Calculations with MACE-MPA-0 in MACE were carried out for 10 crystals with the cubic perovskite structure. The table gives the resulting density and mean nearest-neighbour distance.

| crystal | density (g/cm³) | mean nearest-neighbour distance (Å) |
|---|---|---|
| NaMnF3 | 3.0 | 2.280 |
| KPbBr3 | 3.8 | 3.236 |
| CaNiH3 | 3.8 | 1.917 |
| RbPbBr3 | 4.1 | 3.245 |
| CsPbBr3 | 4.4 | 3.255 |
| TiGaO3 | 4.6 | 2.116 |
| CsCdI3 | 4.7 | 3.276 |
| SrVO3 | 5.1 | 2.124 |
| CaRuO3 | 5.2 | 2.131 |
| LaCoO3 | 7.0 | 2.102 |

For these crystals, knowing the mean nearest-neighbour distance gives little indication of the density. In the series KPbBr3 3.236 Å, RbPbBr3 3.245 Å, CsPbBr3 3.255 Å, only one element changes, moving down its group, and the mean nearest-neighbour distance rises at each step.